**Crystals that contain niobium: densities of states near the Fermi level**

Calculations with PBEsol in Quantum ESPRESSO 7.5 were carried out for 10 crystals that contain niobium, and the resulting densities of states near the Fermi level are tabulated below. Mean atomic masses are taken from the chemical formula and are not results of the calculations.

| crystal | mean atomic mass (u) | DOS within 0.2 eV of the Fermi level (states/eV per atom) |
|---|---|---|
| Ta3Nb2 (I4/mmm) | 146 | 1.38 |
| Nb2W2C3 (I4/mmm) | 84 | 0.50 |
| Nb6AlGa (Pm-3) | 82 | 1.44 |
| TaNb3C4 (P-6m2) | 63 | 0.48 |
| Nb2AsNO (P2/m) | 58 | 0.54 |
| NbCrAlC (P-6m2) | 46 | 0.65 |
| NbCrN2 (Pmm2) | 43 | 0.45 |
| TiNbN2 (C2/m) | 42 | 0.41 |
| NbO2 (P4_2/mnm) | 42 | 0.50 |
| Ti2NbN3 (P-3m1) | 38 | 0.44 |

- Crystals with a higher mean atomic mass tend to have a higher density of states near the Fermi level as well.
- An exception is Nb2W2C3: its mean atomic mass is higher than that of NbCrAlC (84 u against 46 u), yet its density of states near the Fermi level is lower (0.50 states/eV per atom against 0.65 states/eV per atom).
- Averaged over the 4 crystals that contain nitrogen, the density of states near the Fermi level is 0.46 states/eV per atom. Over the other crystals it is 0.82 states/eV per atom.
- A density of states near the Fermi level of 1.44 states/eV per atom is calculated for Nb6AlGa, the highest value in the table. The lowest, 0.41 states/eV per atom, belongs to TiNbN2.